Crystals of space group R3m that contain arsenic and their computed formation energy and band gap

I calculated the formation energy and band gap of 6 crystals of space group R3m that contain arsenic with AM05, using VASP 6.6.1, and put the results in the table below. The mean atomic mass in the table is taken from the formula and is not a calculation result.

```
crystal      formation energy (eV/atom)  mean atomic mass (u)  band gap (eV)
In5Sb4As                        -0.1062                113.61            0.0
Ga3In2As5                       -0.2541                 81.34            0.0
Al3GaSb2As2                     -0.1871                 68.00            0.0
Al4CdAs4Te                      -0.3447                 64.76            0.8
Al3GaAs2P2                      -0.4354                 45.31            1.2
Al4CdAs4S                       -0.4487                 55.21            1.5
```

As a rough trend, the entries with a higher formation energy have a smaller band gap. Keep in mind that AM05 tends to give band gaps smaller than measured.